### Calculated outward shift of the neighbours, gap between filled and empty levels and maximum shift of a host atom for point defects in crystals that contain tungsten

The values in the table were obtained from r2SCAN+D3(BJ) calculations in VASP and cover the outward shift of the neighbours, gap between filled and empty levels and maximum shift of a host atom of 12 point defects in crystals that contain tungsten.

```
crystal    crystal structure                                              defect  mean outward shift of neighbours (Å)  gap between filled and empty levels (eV)  max. shift of a host atom (Å)
WTeSe                 P6_3mc                 Te-on-Se antisite, cell of 24 atoms                                 0.054                                     0.908                           0.05
WMoSeS3                 P3m1    W-on-Mo antisite (next to 6 S), cell of 36 atoms                                −0.003                                     0.826                           0.01
WMoTe2SeS                 Cm    Se-on-S antisite (site 1 of 2), cell of 24 atoms                                 0.028                                     0.799                           0.03
W3MoSe7S                P3m1          Se vacancy (site 2 of 7), cell of 35 atoms                                −0.088                                     0.634                           0.10
WMoTeS3                 P3m1                  Mo-on-W antisite, cell of 24 atoms                                 0.004                                     0.497                           0.01
W4SeS7                    Cm           S vacancy (site 3 of 7), cell of 23 atoms                                −0.042                                     0.462                           0.05
WMoTeSe3                P3m1          Se vacancy (site 1 of 3), cell of 23 atoms                                −0.073                                     0.417                           0.09
WMoSe3S                 P3m1                   S-on-W antisite, cell of 24 atoms                                 0.039                                     0.059                           0.18
W2Se3S                 P-6m2    Se-on-W antisite (site 1 of 3), cell of 36 atoms                                 0.135                                     0.000                           0.18
WS2                 P6_3/mmc                         W vacancy, cell of 23 atoms                                 0.019                                     0.000                           0.09
WMoSe4                 P-6m2                  Se-on-W antisite, cell of 24 atoms                                 0.085                                     0.000                           0.15
W2TeSeS2                P3m1  W vacancy (next to 3 S and 3 Te), cell of 23 atoms                                −0.013                                     0.000                           0.34
```

The maximum shift of a host atom and the gap between filled and empty levels mostly ran in opposite directions: crystals with a larger maximum shift of a host atom generally showed a smaller gap between filled and empty levels. The Te-on-Se antisite in WTeSe did not follow this tendency. Its maximum shift of a host atom was larger than that of the Mo-on-W antisite in WMoTeS3 (0.05 Å against 0.01 Å), yet its gap between filled and empty levels was larger, at 0.908 eV against 0.497 eV.